Below are maximum gap near the Fermi level and maximum atomic spin moment for 20 point defects in crystals that contain oxygen. They come from calculations with LDA, carried out in SIESTA 5.4.2. The crystal structures had been relaxed with PBE before these calculations.

```json
[
  {"crystal": "SiO2", "crystal structure": "Imma", "defect": "Si vacancy, cell of 35 atoms", "max. gap near the Fermi level (eV)": 4.932, "max. spin moment of an atom (μB)": 0.85},
  {"crystal": "MgO", "crystal structure": "rock salt", "defect": "Mg vacancy, cell of 53 atoms", "max. gap near the Fermi level (eV)": 4.407, "max. spin moment of an atom (μB)": 0.18},
  {"crystal": "ScHO2", "crystal structure": "Pnma", "defect": "H vacancy, cell of 31 atoms", "max. gap near the Fermi level (eV)": 4.139, "max. spin moment of an atom (μB)": 0.55},
  {"crystal": "Y2O3", "crystal structure": "R-3c", "defect": "Y vacancy, cell of 29 atoms", "max. gap near the Fermi level (eV)": 4.102, "max. spin moment of an atom (μB)": 0.53},
  {"crystal": "ZrO2", "crystal structure": "P2_1/c", "defect": "Zr vacancy, cell of 23 atoms", "max. gap near the Fermi level (eV)": 3.165, "max. spin moment of an atom (μB)": 0.82},
  {"crystal": "Al2O3", "crystal structure": "C2/m", "defect": "Hg-doped, cell of 30 atoms", "max. gap near the Fermi level (eV)": 3.104, "max. spin moment of an atom (μB)": 0.19},
  {"crystal": "GaBO3", "crystal structure": "R-3c", "defect": "B vacancy, cell of 39 atoms", "max. gap near the Fermi level (eV)": 2.675, "max. spin moment of an atom (μB)": 0.84},
  {"crystal": "Ba2TaAlO6", "crystal structure": "P4/mmm", "defect": "Ta vacancy, cell of 39 atoms", "max. gap near the Fermi level (eV)": 2.631, "max. spin moment of an atom (μB)": 0.55},
  {"crystal": "LiNbO3", "crystal structure": "R3c", "defect": "Nb vacancy, cell of 39 atoms", "max. gap near the Fermi level (eV)": 2.189, "max. spin moment of an atom (μB)": 1.00},
  {"crystal": "LiSiNO", "crystal structure": "Pca2_1", "defect": "N vacancy, cell of 31 atoms", "max. gap near the Fermi level (eV)": 2.153, "max. spin moment of an atom (μB)": 0.28},
  {"crystal": "TiO2", "crystal structure": "P3_121", "defect": "N-doped, cell of 27 atoms", "max. gap near the Fermi level (eV)": 2.142, "max. spin moment of an atom (μB)": 0.71},
  {"crystal": "AlInO3", "crystal structure": "P6_3/mmc", "defect": "Al vacancy, cell of 29 atoms", "max. gap near the Fermi level (eV)": 2.053, "max. spin moment of an atom (μB)": 0.55},
  {"crystal": "Nb2O5", "crystal structure": "C2/c", "defect": "N-doped, cell of 28 atoms", "max. gap near the Fermi level (eV)": 1.504, "max. spin moment of an atom (μB)": 0.61},
  {"crystal": "MgZn4O5", "crystal structure": "Cm", "defect": "Zn vacancy (site 4 of 4), cell of 29 atoms", "max. gap near the Fermi level (eV)": 1.399, "max. spin moment of an atom (μB)": 0.32},
  {"crystal": "TaNb2BiO10", "crystal structure": "Amm2", "defect": "Hf-doped, cell of 28 atoms", "max. gap near the Fermi level (eV)": 1.151, "max. spin moment of an atom (μB)": 0.20},
  {"crystal": "MgAlGaO4", "crystal structure": "R3m", "defect": "25% N", "max. gap near the Fermi level (eV)": 1.108, "max. spin moment of an atom (μB)": 0.91},
  {"crystal": "GaIn3O6", "crystal structure": "R3", "defect": "Zn-doped, cell of 40 atoms", "max. gap near the Fermi level (eV)": 1.028, "max. spin moment of an atom (μB)": 0.11},
  {"crystal": "Mg2Cd3O5", "crystal structure": "C2/m", "defect": "Mg vacancy, cell of 29 atoms", "max. gap near the Fermi level (eV)": 0.618, "max. spin moment of an atom (μB)": 0.18},
  {"crystal": "SnSiO4", "crystal structure": "Cmmm", "defect": "6.25% N, +3% biaxial strain in the (010) plane", "max. gap near the Fermi level (eV)": 0.608, "max. spin moment of an atom (μB)": 0.72},
  {"crystal": "BaSrTi2O6", "crystal structure": "I4mm", "defect": "4.17% As", "max. gap near the Fermi level (eV)": 0.292, "max. spin moment of an atom (μB)": 0.60}
]
```

Across these crystals, the maximum gap near the Fermi level does not follow the maximum atomic spin moment in any obvious way. Of all entries, the Nb vacancy in LiNbO3 shows the largest maximum atomic spin moment (1.00 μB) and Zn-doped GaIn3O6 the smallest (0.11 μB).